The table lists band gap and volume per atom for 6 crystals of space group P6_3mc, calculated with PBEsol in Quantum ESPRESSO. As usual for PBEsol, the band gaps here are likely smaller than measured ones.

| crystal | band gap (eV) | volume per atom (Å³) |
|---|---|---|
| KCdSb | 0.000 | 38.11 |
| HgZnTe2 | 0.000 | 31.26 |
| Cd2TeS | 0.000 | 29.40 |
| Zn2SeS | 1.433 | 20.71 |
| HfTiMoC | 0.000 | 14.69 |
| TiVWC | 0.000 | 12.81 |

No clear link between band gap and volume per atom appears in these data.